For 8 crystals that contain cobalt, formation energy, density of states near the Fermi level and volume per atom were computed at the PBEsol level using Quantum ESPRESSO and are summarized in the table.

```
crystal,structure,formation energy (eV/atom),DOS within 0.2 eV of the Fermi level (states/eV per atom),volume per atom (Å³)
CoAu3,Cu3Au type,0.26,1.58,15.550
Co2PtIr,I-4m2,0.04,1.46,12.567
Co2NiRu,P3m1,0.12,1.16,11.257
CoAg,NiAs type,0.47,1.15,13.742
CoGe,CsCl type,-0.08,0.79,11.909
Ti4AlCoN2,P-6m2,-1.17,0.73,12.060
Fe2CoNi5,P4/mmm,-0.08,0.62,10.598
CoNiSi4,P4/mmm,-0.54,0.18,12.639
```

The density of states near the Fermi level of CoAu3, 1.58 states/eV per atom, is the maximum of the set. The minimum, 0.18 states/eV per atom, belongs to CoNiSi4. The data show a general trend of density of states near the Fermi level rising with formation energy. CoAg deviates from this trend: its formation energy (0.47 eV/atom) exceeds that of Co2PtIr (0.04 eV/atom), yet its density of states near the Fermi level (1.15 states/eV per atom) is lower than that of Co2PtIr (1.46 states/eV per atom). For the subset of 3 crystals that contain nickel, the mean density of states near the Fermi level is 0.65 states/eV per atom. For the remaining crystals it is 1.14 states/eV per atom.